# Lattice parameter a and density computed for crystals with the rock-salt structure

For 10 crystals with the rock-salt structure, lattice parameter a and density were calculated with PBEsol using ABINIT. The results are given below. Mean atomic mass is listed for reference. It is determined by the formula and not by the calculations.

| crystal | a (Å) | mean atomic mass (u) | density (g/cm³) |
|---|---|---|---|
| AlN | 4.044 | 20 | 4.12 |
| FeO | 4.242 | 36 | 6.25 |
| MnO | 4.353 | 35 | 5.71 |
| CoP | 4.790 | 45 | 5.43 |
| TbN | 4.871 | 86 | 9.94 |
| CeO | 4.931 | 78 | 8.65 |
| NdN | 4.990 | 79 | 8.46 |
| YbS | 5.498 | 103 | 8.20 |
| LaS | 5.801 | 85 | 5.82 |
| LuBi | 6.133 | 192 | 11.05 |

In general, where the lattice parameter a is larger, the mean atomic mass is higher too. The tendency does not hold for NdN compared with TbN. Although the lattice parameter a of NdN is larger (4.990 Å against 4.871 Å), its mean atomic mass, 79 u, is lower than the 86 u of TbN. Splitting the table into the 3 crystals that contain oxygen and the remainder gives mean lattice parameters a of 4.509 Å and 5.161 Å, respectively.